## Fermi velocity and density of states near the Fermi level of crystals with the zinc-blende structure

Here we turn to 6 crystals with the zinc-blende structure. Their Fermi velocity and density of states near the Fermi level, as calculated with LDA in ABINIT, are listed in the table that follows. We should add that the mean atomic mass does not come from the calculations, since it is fixed by the chemical formula alone.

```
crystal,mean Fermi velocity (×10⁵ m/s),mean atomic mass (u),DOS within 0.2 eV of the Fermi level (states/eV per atom)
NbN,3.9,53.46,0.648
TaN,4.1,97.48,0.640
AgS,5.2,69.97,0.817
AgSe,5.5,93.42,0.809
BiSb,5.8,165.37,0.506
AgTe,6.2,117.73,0.770
```

Of the crystals in the table, AgTe has the highest Fermi velocity, 6.2 ×10⁵ m/s, and NbN the lowest, 3.9 ×10⁵ m/s. In most cases, a crystal with a higher Fermi velocity also has a higher mean atomic mass, though this should be read as a tendency rather than a strict rule. The tendency does not hold for AgS and TaN. With a higher Fermi velocity (5.2 ×10⁵ m/s against 4.1 ×10⁵ m/s), AgS still has a lower mean atomic mass (69.97 u against 97.48 u).